## Record of maximum atomic spin moment and change in volume per atom for cobalt-doped crystals

The table below lists the maximum atomic spin moment and change in volume per atom of 9 cobalt-doped crystals, all calculated with PBEsol in VASP 6.6.1.

| crystal | crystal structure | defect | max. spin moment of an atom (μB) | change in volume (%) |
|---|---|---|---|---|
| MnPt7 | Fm-3m | Co-doped, cell of 32 atoms | 3.8 | -0.394 |
| LiMnO2 | Pmmn | Co-doped, cell of 32 atoms | 3.4 | -2.200 |
| ZnO | zinc blende | Co-doped, cell of 32 atoms | 2.5 | -0.165 |
| Pt | fcc | Co-doped, cell of 27 atoms | 2.1 | -0.843 |
| InCuO2 | R-3m | Co-doped, cell of 28 atoms | 2.0 | 0.165 |
| CaCu2SnSe4 | I-4 | Co-doped, cell of 32 atoms | 1.7 | 0.018 |
| Ag | hcp | Co-doped, cell of 36 atoms | 1.7 | -0.971 |
| CuInS2 | I-42d | Co-doped, cell of 32 atoms | 1.6 | -0.137 |
| SnO2 | P4_2/mnm | Co-doped, cell of 24 atoms | 0.7 | -3.653 |

The largest change in volume per atom in the table was found for Co-doped InCuO2, at 0.165 %. The smallest change in volume per atom was that of Co-doped SnO2, at -3.653 %. Comparing the maximum atomic spin moment with the change in volume per atom gave no clear pattern for this set. Mean change in volume per atom: 0.015 % for the 3 crystals that contain copper, -1.371 % for the others.